**Values of formation energy, volume per atom and density of states near the Fermi level across crystals that contain titanium**

Using VASP 6.6.1 at the optB88-vdW level, we calculated the formation energy, volume per atom and density of states near the Fermi level of 18 crystals that contain titanium. The table summarizes the results. The mean atomic mass requires no calculation, as the formula determines it.

| crystal | structure | formation energy (eV/atom) | volume per atom (Å³) | mean atomic mass (u) | DOS within 0.2 eV of the Fermi level (states/eV per atom) |
|---|---|---|---|---|---|
| ZrTi2N3 | I4/mmm | -1.9079 | 10.580 | 38.16 | 0.394 |
| TiVSi4 | F222 | -0.3759 | 13.613 | 35.19 | 0.345 |
| TiNbMo2 | Heusler | -0.0975 | 16.314 | 83.17 | 1.129 |
| HfTiSi4 | F222 | -0.4052 | 15.473 | 56.45 | 0.352 |
| Ti3Pb | P6_3/mmc | -0.0541 | 18.491 | 87.70 | 1.200 |
| TiNbSi2 | Heusler | -0.1486 | 15.586 | 49.24 | 1.086 |
| HfTiC2 | R-3m | -1.0002 | 11.395 | 62.59 | 0.147 |
| Ti3Cu | Cu3Au type | 0.0023 | 15.467 | 51.79 | 1.674 |
| ZrTiSi4 | F222 | -0.4286 | 15.733 | 41.91 | 0.364 |
| Hf4TiN5 | R-3m | -1.9562 | 11.267 | 83.19 | 0.342 |
| TiNi3 | Cu3Au type | -0.4924 | 11.666 | 55.99 | 0.616 |
| Ti3Mo5 | Im-3m | -0.1024 | 15.663 | 77.92 | 1.314 |
| TiTe | WC type | -0.6379 | 21.493 | 87.73 | 0.369 |
| TiNbAl2 | Heusler | -0.1533 | 16.476 | 48.68 | 1.036 |
| TiIr3 | Cu3Au type | -0.7459 | 14.629 | 156.13 | 0.731 |
| Ti2SiGe | Pmmm | -0.4411 | 15.659 | 49.11 | 0.621 |
| TiSnS4 | P-6m2 | -0.7831 | 21.077 | 49.14 | 0.527 |
| TiAl | P4/mmm | -0.4197 | 16.111 | 37.42 | 0.907 |

The density of states near the Fermi level spans from 0.147 states/eV per atom for HfTiC2 to 1.674 states/eV per atom for Ti3Cu. In most cases, the formation energy is higher where the density of states near the Fermi level is higher. Compared with TiVSi4, TiIr3 has a higher density of states near the Fermi level, 0.731 states/eV per atom against 0.345 states/eV per atom, and nevertheless a lower formation energy, -0.7459 eV/atom against -0.3759 eV/atom. Although TiVSi4 and Hf4TiN5 share almost the same density of states near the Fermi level (0.345 states/eV per atom, 0.342 states/eV per atom), their formation energies differ clearly, at -0.3759 eV/atom and -1.9562 eV/atom. A mean density of states near the Fermi level of 0.280 states/eV per atom is found for the 3 crystals that contain hafnium, against 0.821 states/eV per atom for all others.